### Table of change in volume per atom, density of states near the Fermi level and distance to the site's neighbours for point defects in crystals that contain tellurium

The table lists the change in volume per atom, density of states near the Fermi level and distance to the site's neighbours of 7 point defects in crystals that contain tellurium. All values come from calculations with PBE+D3(BJ) in GPAW 26.7.0.

```
crystal,crystal structure,defect,change in volume (%),DOS within 0.4 eV of the Fermi level (states/eV per atom),mean distance to neighbours (Å)
HfTiTe2Se2,P3m1,"P-doped, cell of 24 atoms",-2.219,0.323,2.434
Sn4Te3S5,Cm,12.5% Al,-2.004,0.247,2.543
Sn2TeSeS2,P3m1,"In-doped, cell of 24 atoms",-1.597,0.273,2.693
NbTeSe,P3m1,8.33% Sb,0.104,0.766,2.796
HfTe2,CdI2 type,"Ti-doped, cell of 27 atoms",-1.349,0.310,2.798
IrTe2,CdI2 type,"Bi-doped, cell of 27 atoms",3.463,0.443,2.984
ScTaTe2Se2,P3m1,12.5% Bi,-1.269,0.506,3.083
```

In most pairs of crystals, the one with the larger change in volume per atom also has the larger distance to the site's neighbours. One exception involves NbTeSe with 8.33% Sb and Ti-doped HfTe2. The change in volume per atom of NbTeSe with 8.33% Sb (0.104 %) exceeds that of Ti-doped HfTe2 (-1.349 %), while its distance to the site's neighbours (2.796 Å) is smaller than that of Ti-doped HfTe2 (2.798 Å). The distance to the site's neighbours ranges from 2.434 Å for P-doped HfTiTe2Se2 to 3.083 Å for ScTaTe2Se2 with 12.5% Bi.